Using PBEsol in VASP 6.6.1, the work function, surface energy and mean nearest-neighbour distance were calculated for 9 films that contain tellurium, and these values make up the table below.

<table>
<tr><th>crystal</th><th>crystal structure</th><th>film</th><th>work function (eV)</th><th>surface energy (J/m²)</th><th>mean nearest-neighbour distance (Å)</th></tr>
<tr><td>Ta4InTe4Se4(001)</td><td>F-43m</td><td>16.5 Å</td><td>4.65</td><td>0.27</td><td>2.60</td></tr>
<tr><td>Ag2Te(010)</td><td>P2_1/c</td><td>8.8 Å</td><td>4.72</td><td>0.33</td><td>2.72</td></tr>
<tr><td>Bi4Te3(11-20)</td><td>R-3m</td><td>4.4 Å</td><td>3.90</td><td>0.35</td><td>2.93</td></tr>
<tr><td>MnTe(11-20)</td><td>wurtzite</td><td>8.9 Å</td><td>4.65</td><td>0.35</td><td>2.66</td></tr>
<tr><td>Eu2TeS(110)</td><td>P4/mmm</td><td>6.1 Å</td><td>3.12</td><td>0.38</td><td>2.91</td></tr>
<tr><td>EuTe(001)</td><td>rock salt</td><td>9.6 Å</td><td>3.04</td><td>0.42</td><td>3.15</td></tr>
<tr><td>CuTe(110)</td><td>rock salt</td><td>7.6 Å</td><td>4.81</td><td>0.68</td><td>2.61</td></tr>
<tr><td>PtTeSe(11-20)</td><td>P3m1</td><td>7.8 Å</td><td>5.05</td><td>1.00</td><td>2.51</td></tr>
<tr><td>RuTe2(010)</td><td>Pnnm</td><td>9.6 Å</td><td>4.73</td><td>1.17</td><td>2.56</td></tr>
</table>

The work function ranges from 3.04 eV for EuTe(001), which has the smallest work function, up to 5.05 eV for PtTeSe(11-20), which has the largest work function. There is a tendency in the table for a larger mean nearest-neighbour distance to go together with a smaller work function, even if not every crystal fits it. When Ag2Te(010) and Ta4InTe4Se4(001) are compared, the tendency is reversed: Ag2Te(010) has the larger mean nearest-neighbour distance, 2.72 Å against 2.60 Å, yet its work function is larger, 4.72 eV against 4.65 eV.